This table contains 10 crystals of space group Pc. Their Poisson's ratio and Young's modulus were computed with PET-MAD-S 1.6 in UPET 0.3.1.

```
crystal  Poisson's ratio  Young's modulus (GPa)
TaNbN2            0.1814                    526
TaNbP2            0.2559                    250
TaNbAs2           0.2561                    230
ZnPdP4            0.2696                    133
AlGaAsN           0.2843                    113
CdPdP4            0.3184                     83
HfWS4             0.3301                    115
HgPdP4            0.3378                     74
ZrWS4             0.3433                    101
ZrWTe4            0.3668                     57
```

With 526 GPa, the Young's modulus of TaNbN2 is the highest in the table. That of ZrWTe4, 57 GPa, is the lowest. A higher Young's modulus is in general accompanied by a lower Poisson's ratio. One departure is seen for HfWS4, whose Young's modulus of 115 GPa is higher than the 113 GPa of AlGaAsN, while its Poisson's ratio of 0.3301 is higher than the 0.2843 of AlGaAsN.